Computed maximum gap near the Fermi level and maximum shift of a host atom for a set of selenium vacancies

Calculations with GFN1-xTB in tblite 0.8.0 gave the maximum gap near the Fermi level and maximum shift of a host atom of the 11 selenium vacancies shown below.

```
crystal   crystal structure                                                                                defect  max. gap near the Fermi level (eV)  max. shift of a host atom (Å)
ZrSe2                P2_1/c                                            Se vacancy (4-fold site), cell of 23 atoms                                0.67                           0.40
PtSeS                     –                                                   Se vacancy, sheet, cell of 35 atoms                                0.73                           0.28
WMo3Se8               P-6m2                                            Se vacancy (site 1 of 4), cell of 35 atoms                                0.50                           0.22
W3MoSe8               P-6m2                                            Se vacancy (site 2 of 4), cell of 35 atoms                                0.52                           0.19
W3MoSe7S               P3m1                                            Se vacancy (site 4 of 7), cell of 35 atoms                                0.59                           0.19
WMoSe2S2              P-6m2                Se vacancy, −1.5% biaxial strain in the (0001) plane, cell of 23 atoms                                0.59                           0.18
W4Se3S5                P3m1                                            Se vacancy (site 3 of 3), cell of 35 atoms                                0.79                           0.16
WSeS                     Pm                                            Se vacancy (site 4 of 4), cell of 23 atoms                                0.29                           0.12
WMoSe4                P-6m2  Se vacancy (next to 3 W), −1.6% biaxial strain in the (0001) plane, cell of 23 atoms                                0.25                           0.11
WMoSe3S                P3m1                                            Se vacancy (site 3 of 3), cell of 23 atoms                                0.24                           0.10
W2SeS3                 P3m1                                                          Se vacancy, cell of 23 atoms                                0.32                           0.10
```

The maximum gap near the Fermi level and the maximum shift of a host atom broadly increase together across the table. An exception is the Se vacancy in W4Se3S5. With a larger maximum gap near the Fermi level than the Se vacancy in WMo3Se8 (0.79 eV and 0.50 eV), it has the smaller maximum shift of a host atom (0.16 Å and 0.22 Å).